# Computed elastic constant C11, Debye temperature, mean nearest-neighbour distance and elastic constant C44 for crystals of space group P4/m that contain oxygen

The table below has 6 crystals of space group P4/m that contain oxygen in it. The columns are elastic constant C11, Debye temperature, mean nearest-neighbour distance and elastic constant C44. None of it is measured. It all comes from SevenNet-l3i5 runs in SevenNet.

```
crystal	C11 (GPa)	elastic Debye temperature (K)	mean nearest-neighbour distance (Å)	C44 (GPa)
Li2NbBiO6	174.7	485	2.0991	43.3
Na2TaNbO6	203.2	594	2.1080	72.4
Li2NbVO6	216.6	702	1.9986	63.1
Li2NbSbO6	220.8	641	2.0689	66.2
Li2TaNbO6	223.3	598	2.0718	60.6
Sr2HfSnO6	245.1	500	2.1934	88.5
```

Now compare the Debye temperature with the mean nearest-neighbour distance. A higher Debye temperature mostly comes with a smaller mean nearest-neighbour distance. The trend isn't perfect. Compare Na2TaNbO6 with Li2NbBiO6. Debye temperature: 594 K and 485 K. Mean nearest-neighbour distance: 2.1080 Å and 2.0991 Å. So Na2TaNbO6 has the higher Debye temperature, but its mean nearest-neighbour distance is larger. Which crystal has the largest mean nearest-neighbour distance? That's Sr2HfSnO6, at 2.1934 Å. The smallest belongs to Li2NbVO6, at 1.9986 Å.